### Crystals of space group C2/m that contain germanium: calculated minimum optical phonon frequency, bulk modulus, longitudinal speed of sound and shear modulus

I ran MACE-MPA-0 calculations in MACE for 19 crystals of space group C2/m that contain germanium, and the table below gives the minimum optical phonon frequency, bulk modulus, longitudinal speed of sound and shear modulus that came out of them.

| crystal | min. optical phonon at Γ (cm⁻¹) | bulk modulus (GPa) | longitudinal speed of sound (km/s) | shear modulus (GPa) |
|---|---|---|---|---|
| ZrGeO4 | 81.4 | 127.85 | 5.876 | 25.39 |
| Ge3Sn2Te5 | -53.6 | 43.04 | 3.520 | 25.49 |
| Ge3SnTe2Se2 | -66.7 | 49.42 | 3.779 | 25.90 |
| Ge5Se3S2 | -70.8 | 63.82 | 4.589 | 32.33 |
| Ge7TeSe6 | -44.9 | 60.78 | 4.286 | 32.40 |
| Pt4SiGe | -28.4 | 157.83 | 3.631 | 34.16 |
| Mg6ZnGeSe8 | 38.0 | 62.61 | 5.023 | 38.54 |
| SrScFe4Ge4 | 39.1 | 75.76 | 4.430 | 39.31 |
| ZrTi2MoGe4 | 74.1 | 115.85 | 5.108 | 44.99 |
| Zn6GeO7 | -162.7 | 147.46 | 5.821 | 52.37 |
| Mg2TiGeO6 | -104.6 | 163.34 | 7.216 | 54.12 |
| Ga2In2GeO8 | 91.5 | 132.90 | 6.072 | 55.59 |
| MnCoGe2 | 76.5 | 93.86 | 4.852 | 68.83 |
| WGeSn | 83.8 | 165.45 | 4.763 | 81.16 |
| Zr3GeO8 | 44.6 | 182.44 | 7.473 | 85.25 |
| Al4GeO8 | 157.1 | 169.64 | 8.769 | 95.39 |
| NbWGe4 | 113.2 | 158.44 | 5.549 | 107.79 |
| MoSiGe | 155.2 | 189.11 | 7.172 | 147.97 |
| WSiGe | 120.9 | 233.97 | 6.409 | 162.70 |

The minimum optical phonon frequency ranges from -162.7 cm⁻¹ for Zn6GeO7 up to 157.1 cm⁻¹ for Al4GeO8. The shear modulus and the minimum optical phonon frequency broadly go together here, so that a higher shear modulus usually comes with a higher minimum optical phonon frequency. An example that does not follow the pattern is Mg2TiGeO6, whose shear modulus of 54.12 GPa exceeds the 25.39 GPa of ZrGeO4, while the minimum optical phonon frequency of Mg2TiGeO6 (-104.6 cm⁻¹) is lower than that of ZrGeO4 (81.4 cm⁻¹). With a shear modulus of 25.39 GPa, ZrGeO4 is almost level with Ge3Sn2Te5 at 25.49 GPa, but the minimum optical phonon frequency is 81.4 cm⁻¹ for ZrGeO4 and -53.6 cm⁻¹ for Ge3Sn2Te5. Averaged over the 3 crystals that contain tellurium, the minimum optical phonon frequency is -55.1 cm⁻¹, compared with 44.3 cm⁻¹ for the rest.

When you go through the phonon frequencies in the table, keep in mind that a negative number marks an imaginary mode, which means this form of the structure is not stable.